Here we have calculated the formation energy and volume per atom for 17 crystals that contain silver, using r2SCAN as the method and the unnamed code as the program, and collected the results in a table.

| crystal | structure | formation energy (eV/atom) | volume per atom (Å³) |
|---|---|---|---|
| AlAgSiTe4 | I-4 | -0.296 | 31.1 |
| MnCuAgSiTe4 | I-4 | -0.225 | 28.9 |
| AgSn3 | P-3m1 | 0.235 | 24.7 |
| AgPtBi2 | P-3m1 | -0.145 | 24.5 |
| In2AgAuS4 | I-4 | -0.501 | 24.4 |
| La2MgInAg4 | P4/mmm | -0.322 | 23.5 |
| Ca3Ag3AsP2 | P-62c | -0.882 | 20.4 |
| Zn3Ag3Pb2 | Pmm2 | 0.097 | 20.1 |
| Cd3Ni2Ag2Sn3 | Pm | 0.011 | 19.8 |
| Li2AgBi | F-43m | -0.390 | 19.6 |
| Al3Ag | P6_3/mmc | 0.237 | 17.9 |
| GaAg6Sn | P-6m2 | 0.028 | 17.9 |
| Ga2Ag9Sn | P-3m1 | 0.037 | 17.6 |
| InCuAg2 | Pmm2 | 0.023 | 16.9 |
| Al3Ni2Ag3 | P4mm | -0.046 | 14.5 |
| AlCuAg | Imm2 | -0.091 | 14.3 |
| Ti3CuAgP6TeO24 | R3 | -2.330 | 13.0 |

It is worth checking whether the formation energy and the volume per atom are related, but in this table there is no clear connection between them.